Mean nearest-neighbour distance and work function, calculated for films that contain calcium

For 11 films that contain calcium, mean nearest-neighbour distance and work function were calculated with PBEsol in GPAW 26.7.0, and the table gives the results.

| crystal | crystal structure | film | mean nearest-neighbour distance (Å) | work function (eV) |
|---|---|---|---|---|
| Ca5B2C3O5(100) | – | 9 Å, B at the surface | 1.65 | 2.69 |
| Ca2CuO3(001) | – | 12 Å, Ca at the surface | 2.06 | 2.77 |
| CaCo2As2(101) | I4/mmm | 11.0 Å | 2.39 | 4.61 |
| CaBe2Ge2(110) | P4/nmm | 8.0 Å | 2.44 | 3.94 |
| SrCaSi4(11-20) | – | 8 Å, Sr at the surface | 2.61 | 3.36 |
| Ca2Cu(010) | Pnma | 8.3 Å | 2.75 | 2.99 |
| CaAs(10-10) | P-62m | 18.0 Å | 2.78 | 3.11 |
| CaCd3Ag2Au6(110) | – | 7 Å, Ag at the surface | 2.83 | 4.53 |
| CaCdAu2(110) | – | 7 Å, Ca at the surface | 2.90 | 3.62 |
| Ca2Ge(010) | Pnma | 9.6 Å | 2.94 | 2.90 |
| BaCaBi4(001) | – | 9 Å, Ba at the surface | 3.15 | 2.71 |

- Mean nearest-neighbour distance and work function show no clear relation in this table.
- With mean nearest-neighbour distance 2.78 Å for CaAs(10-10) and 2.83 Å for CaCd3Ag2Au6(110), the two are close, yet their work functions differ clearly: 3.11 eV against 4.53 eV.
- BaCaBi4(001) has the largest mean nearest-neighbour distance in the table, 3.15 Å. The smallest belongs to Ca5B2C3O5(100), with 1.65 Å.